For 8 crystals that contain oxygen, the band gaps were computed at the r2SCAN level in the unnamed plane-wave code and are listed here. The structures used here had been relaxed beforehand with r2SCAN+rVV10. The mean atomic mass was not a result of the calculations. It follows from the formula.

```
crystal              band gap (eV)  mean atomic mass (u)
ZnCuSn2O4 (P4mm)             0.000                  53.8
MgSn5O6 (Pmm2)               0.213                  59.5
CrH2O2 (Cmc2_1)              1.211                  17.2
CoMoTeO6 (P2_12_12)          1.577                  42.1
SeO2 (P2_12_12_1)            3.824                  37.0
HfSi2GeO8 (Pmm2)             3.911                  36.3
CaO (rock salt)              4.197                  28.0
CO2 (Pbcn)                   7.349                  14.7
```

At the top of the range for band gap was CO2 with 7.349 eV. At the bottom was ZnCuSn2O4 with 0.000 eV. The band gap and the mean atomic mass mostly moved in opposite directions: where the band gap was larger, the mean atomic mass was usually lower. Comparing SeO2 with CrH2O2 gave an exception. SeO2 had a larger band gap, 3.824 eV against 1.211 eV, and still a mean atomic mass that was higher, 37.0 u against 17.2 u.